# The volume per atom and density of crystals of space group P4/mmm from calculation

We calculated the volume per atom and density of 13 crystals of space group P4/mmm with PBE in VASP. The table collects the results. Mean atomic masses are taken from the formulas, not from the calculations.

\begin{tabular}{lrrr}
\hline
crystal & volume per atom (Å³) & density (g/cm³) & mean atomic mass (u) \\
\hline
GaP3 & 15.92 & 4.241 & 41 \\
GeAs5 & 23.09 & 5.361 & 75 \\
TiO & 16.68 & 3.179 & 32 \\
Ge2Sn & 24.25 & 6.025 & 88 \\
Ge5S & 26.32 & 4.156 & 66 \\
As3I & 22.44 & 6.506 & 88 \\
SiGe2S & 21.44 & 3.977 & 51 \\
TiIn2 & 22.13 & 6.941 & 93 \\
SiB & 12.04 & 2.682 & 19 \\
NbSnSe4 & 24.14 & 6.046 & 88 \\
RhO & 10.51 & 9.394 & 59 \\
MgH & 14.08 & 1.493 & 13 \\
MgBe2S3 & 20.82 & 1.841 & 23 \\
\hline
\end{tabular}

- The crystals with a larger volume per atom mostly also have a higher mean atomic mass.
- Ge5S runs against this tendency: its volume per atom is larger than that of TiIn2 (26.32 Å³ vs. 22.13 Å³), but its mean atomic mass is lower (66 u vs. 93 u).
- The volume per atom ranges from 10.51 Å³ for RhO to 26.32 Å³ for Ge5S.